The table lists lattice parameter a and formation energy for 9 crystals of space group P-43m that contain phosphorus, calculated with SevenNet-0 in SevenNet 0.13.0.

```
crystal     a (Å)  formation energy (eV/atom)
Mg3Cu3P4    5.607                     -0.2713
Al3InP4     5.614                     -0.5369
Cd3Cu3P4    5.748                      0.0451
Li4Zn4AsP3  5.806                     -0.5463
AlIn3P4     5.841                     -0.3194
GaIn3P4     5.845                     -0.2546
Zn3Sb2P4    5.930                      0.1467
Na4Zn4AsP3  6.218                     -0.2692
Y3ZnTlP4    6.479                     -0.7571
```

Sorting by formation energy gives no clear trend in lattice parameter a. Of all entries, Y3ZnTlP4 has the largest lattice parameter a, 6.479 Å, and Mg3Cu3P4 the smallest lattice parameter a, 5.607 Å. Mean lattice parameter a: 6.108 Å for the 4 crystals that contain zinc, 5.731 Å for the others.